Calculated formation energy, density and volume per atom of crystals that contain titanium

This table gives formation energy, density and volume per atom for 14 crystals that contain titanium. They were computed in VASP at the PBEsol level. No calculation is needed for the mean atomic mass, which follows from the formula.

```
crystal,mean atomic mass (u),formation energy (eV/atom),density (g/cm³),volume per atom (Å³)
HfTiSiGe (Pmmm),81.8,-0.528,8.34,16.289
Zr2TiTaSi4 (Pmmm),65.5,-0.531,6.75,16.107
ZrTiPb2O6 (P4/mmm),64.9,-2.446,8.22,13.121
TiTaNb5N7 (Cm),56.5,-1.315,9.08,10.339
TiAgS2 (C2/m),55.0,-0.961,4.99,18.285
Ti2WSi5Ge (C2),54.7,-0.555,6.56,13.858
Ti4NiP (P4/mcc),46.9,-0.666,5.44,14.290
MgTiAs2S6 (R3),41.4,-0.702,3.34,20.593
Ti7NiSi8 (Cm),38.7,-0.715,4.50,14.275
Ti3Al4 (I4/mmm),35.9,-0.209,3.73,15.983
Ti4Cr4CN7 (Amm2),31.8,-1.141,5.90,8.965
Ti2CrN3 (P-3m1),31.6,-1.486,5.84,8.987
TiSiO4 (I4_1md),23.3,-2.907,4.26,9.095
TiSi3O8 (Cmmm),21.7,-2.840,4.24,8.483
```

The volume per atom is largest for MgTiAs2S6 (20.593 Å³) and smallest for TiSi3O8 (8.483 Å³). Where the volume per atom is larger, the formation energy is mostly higher too. Compare TiAgS2 and Ti2WSi5Ge: the volume per atom is 18.285 Å³ for TiAgS2 and 13.858 Å³ for Ti2WSi5Ge, while the formation energy is −0.961 eV/atom and −0.555 eV/atom. So the crystal with the larger volume per atom here has the lower formation energy. Calculations of this kind do not show whether all of these crystals can be made. Some exist only on paper.